The entries of the following table give the densities of states near the Fermi level of 11 crystals that contain silver, as computed with revTPSS in VASP. The crystal structures used here had been relaxed beforehand with PBE. Unlike the other columns, the mean atomic mass does not come from the calculations. It is fixed by the formula of each crystal.

| crystal | mean atomic mass (u) | DOS within 0.2 eV of the Fermi level (states/eV per atom) |
|---|---|---|
| CuAgGeTe3 (Cm) | 104.5 | 0.199 |
| Cu3Ag3Sn2 (R3m) | 94.0 | 0.239 |
| TlAgB4C4 (P2/m) | 40.4 | 0.241 |
| AgHg (P2_13) | 154.2 | 0.273 |
| AgAu2 (Cmcm) | 167.3 | 0.293 |
| Cu3Ag2PdSn2 (Pm) | 93.8 | 0.305 |
| CuAgAu2Sn2 (Immm) | 133.8 | 0.357 |
| CoAgSi2 (Pmn2_1) | 55.7 | 0.435 |
| KAgMo2C2 (P-6m2) | 60.5 | 0.593 |
| Ag3W (I4/mmm) | 126.9 | 0.970 |
| Co3Ni4Ag (P2/m) | 64.9 | 1.206 |

The two ends of the range in density of states near the Fermi level are marked by Co3Ni4Ag, with 1.206 states/eV per atom, and by CuAgGeTe3, with 0.199 states/eV per atom. Here the mean atomic mass varies without any evident dependence on the density of states near the Fermi level. For the 4 crystals that contain copper, the density of states near the Fermi level averages 0.275 states/eV per atom. The remaining entries average 0.573 states/eV per atom.